Below are 9 crystals of space group P-6m2 with their elastic constant C13, density and minimum optical phonon frequency. All values are calculated, with PET-MAD-S 1.6 in UPET.

| crystal | C13 (GPa) | density (g/cm³) | min. optical phonon at Γ (cm⁻¹) |
|---|---|---|---|
| Ti2P4Te | 24 | 3.37 | −213 |
| K2ZnCdSb2 | 10 | 4.22 | 39 |
| TiTaAl6 | 43 | 5.20 | 65 |
| Al3InC3 | 46 | 4.01 | 94 |
| Lu2AlAs3 | 39 | 7.63 | 44 |
| NbMo3N4 | 156 | 8.86 | 115 |
| Al2In3Ag3 | 53 | 7.43 | −30 |
| TiNb5N6 | 62 | 7.85 | 84 |
| LiY6Al | 20 | 4.24 | −48 |

The minimum optical phonon frequency tends to grow with the elastic constant C13, with some exceptions. I note Ti2P4Te and K2ZnCdSb2 as one departure from the rule. The elastic constant C13 of Ti2P4Te (24 GPa) is higher than that of K2ZnCdSb2 (10 GPa), and still its minimum optical phonon frequency, −213 cm⁻¹, is lower than 39 cm⁻¹. Compared with TiTaAl6, Al2In3Ag3 is also out of line. Its elastic constant C13 is higher (53 GPa against 43 GPa), whereas its minimum optical phonon frequency is lower (−30 cm⁻¹ against 65 cm⁻¹). The minimum optical phonon frequency ranges from −213 cm⁻¹ for Ti2P4Te to 115 cm⁻¹ for NbMo3N4.

I list imaginary phonon frequencies as negative numbers in this table. Wherever one appears, the structure is not stable in the form given.